For 9 crystals that contain yttrium, the Poisson's ratio, elastic constant C13, elastic constant C12 and shear modulus shown below come from calculations with PET-MAD-S 1.6, run in UPET 0.3.1.

```
crystal,Poisson's ratio,C13 (GPa),C12 (GPa),shear modulus (GPa)
RbYS2 (R-3m),0.2340,24.4,23.49,27.8
YCd2Ge2 (P-3m1),0.2986,42.0,37.39,30.3
YHf2 (R-3m),0.2128,21.4,37.78,43.2
YAgS2 (R-3m),0.3882,59.0,67.96,20.0
YSc2N3 (I4/mmm),0.1676,71.8,73.02,142.8
YSc4N5 (R-3m),0.1692,76.6,81.60,154.0
YTaC2 (R-3m),0.1996,107.3,87.47,141.6
YAlN2 (P3m1),0.3606,115.1,89.97,42.8
Y4AlN5 (R-3m),0.2653,77.7,126.37,90.5
```

Where the Poisson's ratio is higher, the shear modulus is mostly lower. Not every pair fits. With a Poisson's ratio of 0.3606, YAlN2 is ahead of RbYS2 at 0.2340, but its shear modulus of 42.8 GPa is higher than the 27.8 GPa of RbYS2. YSc4N5 tops the list for shear modulus with 154.0 GPa, while YAgS2 comes last with 20.0 GPa. Split the table in two. The 4 crystals that contain nitrogen average 107.5 GPa in shear modulus, the remainder 52.6 GPa.